Crystals that contain lanthanum: band gap and volume per atom

Below are band gap and volume per atom of 7 crystals that contain lanthanum. The values come from r2SCAN+D3(BJ)-ATM calculations run in the unnamed plane-wave code.

| crystal | band gap (eV) | volume per atom (Å³) |
|---|---|---|
| LaRu4P12 (Im-3) | 0.000 | 15.4 |
| LaZnTl (P6_3/mmc) | 0.000 | 25.8 |
| La6MgAl (P4/mmm) | 0.000 | 31.7 |
| KLaZnH6 (P3m1) | 1.929 | 11.0 |
| KLaSn2O6 (P4/mmm) | 2.363 | 13.3 |
| LaAlO3 (R-3c) | 4.375 | 10.8 |
| LaTaO4 (P2/c) | 4.449 | 13.7 |

Crystals with a larger band gap mostly have a smaller volume per atom. LaTaO4 and KLaZnH6 break the pattern. Band gap: 4.449 eV for LaTaO4, 1.929 eV for KLaZnH6. Volume per atom: 13.7 Å³ for LaTaO4, 11.0 Å³ for KLaZnH6, so the volume per atom of LaTaO4 is larger. The 3 crystals that contain oxygen have a mean band gap of 3.729 eV. The others average 0.482 eV.